### Maximum zone-centre phonon frequency without LO shift and density of states near the Fermi level computed for crystals of two elements

Calculations with PW91 in SIESTA yielded the maximum zone-centre phonon frequency without LO shift and density of states near the Fermi level of 13 crystals of two elements, which are listed below.

| crystal | max. phonon at Γ, no LO shift (cm⁻¹) | DOS within 0.2 eV of the Fermi level (states/eV per atom) |
|---|---|---|
| TaP (WC type) | 357.80 | 0.16 |
| AlCu (R-3m) | 324.41 | 0.30 |
| HfN (rock salt) | 463.69 | 0.31 |
| ZrN (rock salt) | 479.97 | 0.33 |
| TiN (rock salt) | 508.76 | 0.43 |
| ZrW2 (cubic Laves) | 253.00 | 0.48 |
| SnC (rock salt) | 179.53 | 0.50 |
| GaAs (rock salt) | 103.76 | 0.58 |
| LaAl2 (cubic Laves) | 309.93 | 0.65 |
| GaRu (CsCl type) | 199.35 | 0.93 |
| CoCu (WC type) | 248.47 | 0.97 |
| FeCo3 (Cu3Au type) | 304.09 | 1.01 |
| FePd (CsCl type) | 138.51 | 1.41 |

The data indicate an inverse tendency: where the density of states near the Fermi level is higher, the maximum zone-centre phonon frequency without LO shift is mostly lower. One departure from the trend involves FeCo3 and SnC: FeCo3 has the higher density of states near the Fermi level of the two (1.01 states/eV per atom versus 0.50 states/eV per atom) but the higher maximum zone-centre phonon frequency without LO shift (304.09 cm⁻¹ versus 179.53 cm⁻¹).